### Elastic constant C12, longitudinal speed of sound, elastic constant C11 and shear modulus: results for crystals that contain fluorine

The table below lists elastic constant C12, longitudinal speed of sound, elastic constant C11 and shear modulus for 8 crystals that contain fluorine, calculated with PET-OMAD-S in UPET 0.3.1.

```
crystal	C12 (GPa)	longitudinal speed of sound (km/s)	C11 (GPa)	shear modulus (GPa)
TiSF2 (P4/mmm)	15	7.7	232.53	51.61
KZnF3 (cubic perovskite)	48	5.6	134.14	36.27
CdF2 (fluorite)	71	4.7	175.19	28.43
BaGeF6 (R-3m)	38	4.2	90.98	24.96
K2NaInF6 (Fm-3m)	19	4.5	84.55	21.38
NaHF2 (I4/mcm)	41	4.9	74.73	19.10
NaTl2RhF6 (Fm-3m)	28	3.2	85.24	18.04
LiAsF6 (R-3)	-1	3.4	31.78	15.78
```

Crystals with a higher elastic constant C11 mostly have a higher shear modulus as well. Compare CdF2 and KZnF3: CdF2 has the higher elastic constant C11 (175.19 GPa, 134.14 GPa), yet its shear modulus of 28.43 GPa is lower than that of KZnF3, 36.27 GPa. TiSF2 has the highest elastic constant C11, 232.53 GPa, and LiAsF6 the lowest, 31.78 GPa.